Here we give the maximum atomic spin moment, distance to the site's neighbours and maximum gap near the Fermi level for 6 rhenium-doped crystals. These are calculated values, obtained with PBEsol in the unnamed code.

```
crystal  crystal structure                      defect  max. spin moment of an atom (μB)  mean distance to neighbours (Å)  max. gap near the Fermi level (eV)
LiNbO3                 R3c  Re-doped, cell of 40 atoms                              0.84                             1.94                               2.066
SiO2              P4_2/mnm  Re-doped, cell of 48 atoms                              0.50                             1.94                               2.084
TaInO4                P2/c  Re-doped, cell of 24 atoms                              0.93                             1.97                               2.276
MgO              rock salt  Re-doped, cell of 54 atoms                              0.59                             2.18                               3.325
ZnS                 P6_3mc  Re-doped, cell of 32 atoms                              0.37                             2.28                               1.158
ZnTe           zinc blende  Re-doped, cell of 32 atoms                              0.49                             2.57                               0.610
```

Re-doped ZnS and Re-doped TaInO4 mark the lower and upper limits of the maximum atomic spin moment, with 0.37 μB and 0.93 μB respectively. Where the maximum gap near the Fermi level is larger, the maximum atomic spin moment is usually larger too. Re-doped SiO2 goes against the trend when set beside Re-doped LiNbO3. Its maximum gap near the Fermi level is larger, 2.084 eV against 2.066 eV, while its maximum atomic spin moment is smaller, 0.50 μB against 0.84 μB. With almost equal maximum gap near the Fermi level, 2.066 eV for Re-doped LiNbO3 and 2.084 eV for Re-doped SiO2, the two crystals still differ clearly in maximum atomic spin moment: 0.84 μB and 0.50 μB.